This table holds calculated mean nearest-neighbour distance, birefringence and refractive index for 9 crystals that contain potassium. The method was r2SCAN+D3(BJ), run in the unnamed plane-wave code. The mean atomic mass comes from the formula alone. No calculation is needed for it.

| crystal | structure | mean nearest-neighbour distance (Å) | birefringence, extraordinary less ordinary index | long-wavelength refractive index | mean atomic mass (u) |
|---|---|---|---|---|---|
| KLiSe | P4/nmm | 2.846 | -0.042 | 1.93 | 41.7 |
| KZnF3 | cubic perovskite | 2.183 | 0.000 | 1.51 | 32.3 |
| KTaO3 | cubic perovskite | 2.155 | 0.000 | 2.21 | 53.6 |
| K2MgZnF6 | Fm-3m | 2.150 | 0.000 | 1.46 | 28.2 |
| KMgF3 | cubic perovskite | 2.146 | 0.000 | 1.43 | 24.1 |
| KLiTa2O6 | Fm-3m | 2.140 | 0.000 | 2.19 | 50.4 |
| KNbO3 | P4mm | 2.092 | -0.196 | 2.27 | 36.0 |
| KNbO3 | R3m | 2.067 | -0.088 | 2.23 | 36.0 |
| KNbO3 | R-3 | 2.051 | -0.321 | 1.90 | 36.0 |

In refractive index, KNbO3 (P4mm) leads the table with 2.27. KMgF3 comes last with 1.43. In most pairs of crystals, the one with the higher refractive index also has the higher mean atomic mass. KNbO3 (P4mm) is an exception. Its refractive index is higher than that of KLiTa2O6, 2.27 against 2.19. Yet its mean atomic mass is lower, 36.0 u against 50.4 u. KNbO3 (R3m) and KLiSe form another exception. KNbO3 (R3m) has the higher refractive index, 2.23 against 1.93. Its mean atomic mass is nonetheless lower, 36.0 u against 41.7 u. 3 crystals in the table contain fluorine. Their mean refractive index is 1.47. The others average 2.12. With 2.21 and 2.23, the refractive index of KTaO3 and KNbO3 (R3m) is nearly the same. The mean atomic mass of KTaO3 is 53.6 u, that of KNbO3 (R3m) is 36.0 u.